The band gap, density and lattice parameter a reported here for 9 crystals of space group I-4m2 that contain phosphorus are calculated values. I obtained them with WC, as implemented in SIESTA, and list them in the table. The mean atomic mass column requires no calculation, as it is determined by the formula of each crystal.

| crystal | band gap (eV) | density (g/cm³) | mean atomic mass (u) | a (Å) |
|---|---|---|---|---|
| Ga5AsP4 | 1.420 | 4.3 | 54.74 | 3.902 |
| GaIn2P3 | 0.765 | 4.5 | 65.38 | 4.074 |
| In5AsP4 | 0.410 | 4.9 | 77.29 | 4.212 |
| Al5AsP4 | 1.359 | 2.6 | 33.37 | 3.914 |
| CaMnFeP2 | 0.000 | 5.0 | 42.56 | 3.840 |
| CaGaCuP2 | 0.000 | 4.4 | 47.06 | 3.771 |
| In3SbP2 | 0.000 | 5.1 | 88.03 | 4.354 |
| SrGaCuP2 | 0.000 | 5.0 | 56.57 | 3.847 |
| BaGaCuP2 | 0.000 | 5.5 | 66.51 | 3.916 |

At 4.354 Å, the lattice parameter a of In3SbP2 is the largest in the table. The smallest lattice parameter a, 3.771 Å, belongs to CaGaCuP2. I observe a general tendency for the lattice parameter a to be larger in crystals whose mean atomic mass is higher, with some exceptions. An exception is CaGaCuP2: its mean atomic mass of 47.06 u is higher than that of Al5AsP4 (33.37 u), but its lattice parameter a is smaller, 3.771 Å compared with 3.914 Å. Averaged over the 3 crystals that contain indium, the lattice parameter a is 4.213 Å. For the other crystals the mean is 3.865 Å. The series CaGaCuP2 3.771 Å, SrGaCuP2 3.847 Å, BaGaCuP2 3.916 Å differs only in one element, taken down a group, and the lattice parameter a rises monotonically along it.